Overview of mean nearest-neighbour distance and surface energy in films with (11-20) faces

For 14 films with (11-20) faces, the mean nearest-neighbour distance and surface energy were calculated with PET-OMat-S in UPET 0.3.1. The results are given below.

```
crystal,crystal structure,film,mean nearest-neighbour distance (Å),surface energy (J/m²)
MgZnHgTe3(11-20),P3m1,4.5 Å,2.682,0.158
Ge2SnTe2Se(11-20),P3m1,8.4 Å,2.753,0.201
Sn5Te4Se(11-20),R-3m,6.6 Å,2.943,0.391
Ga3As2P(11-20),P3m1,3.9 Å,2.378,0.469
SrHfSb2(11-20),R-3m,8.4 Å,2.937,0.643
NiSb(11-20),NiAs type,3.9 Å,2.504,0.747
Ni3Ge2(11-20),P-6m2,7.7 Å,2.364,1.229
VN(11-20),wurtzite,7.4 Å,1.873,1.265
InN(11-20),wurtzite,5.3 Å,2.111,1.304
MgBC(11-20),P-6m2,7.1 Å,1.860,1.404
LiAlO2(11-20),R-3m,7.0 Å,1.879,2.010
CrMoCN(11-20),P3m1,4.2 Å,1.978,2.364
FeCo(11-20),R-3m,8.9 Å,2.424,2.439
CrB2(11-20),P6/mmm,4.4 Å,1.867,2.709
```

The surface energy ranges from 0.158 J/m² for MgZnHgTe3(11-20) to 2.709 J/m² for CrB2(11-20). As a rule, the mean nearest-neighbour distance falls as the surface energy rises, although individual crystals deviate.

One exception is FeCo(11-20) compared with VN(11-20). Its surface energy of 2.439 J/m² exceeds the 1.265 J/m² of VN(11-20), while its mean nearest-neighbour distance of 2.424 Å is larger than the 1.873 Å of VN(11-20). Crystals that contain tellurium, 3 in total, average 0.250 J/m² in surface energy, compared with 1.508 J/m² for the remaining ones.